This table holds calculated band gaps for 11 crystals of space group R3. The calculations used SCAN and were run in VASP. Structures were taken from an earlier relaxation with PBE. Mean atomic masses are given from the formula and are not calculation results.

```
crystal     band gap (eV)  mean atomic mass (u)
Al3GaO6              5.28                 24.67
Li2ZrMoO6            2.93                 29.70
Ti2Ni2N3F3           1.36                 31.21
AlGa3O6              3.61                 33.21
BaAl2SnO6            2.24                 40.60
AlGaIn2O6            2.38                 42.23
AlFe2BiO6            1.27                 44.36
TiFe2BiO6            0.00                 46.45
ScRuBi2O6            0.00                 66.00
Co3PtSi3Ge           0.00                 66.10
Pd4Si3Ge             0.00                 72.82
```

Of the crystals listed, 3 contain gallium. Their mean band gap is 3.76 eV, against 0.98 eV for the others. The band gap and the mean atomic mass tend to move in opposite directions in this table. The tendency does not hold for AlGaIn2O6 and Ti2Ni2N3F3. Here AlGaIn2O6 has the larger band gap, 2.38 eV against 1.36 eV, but a higher mean atomic mass, 42.23 u against 31.21 u.

Calculations of this kind do not show whether all of these crystals can be made. Some exist only on paper.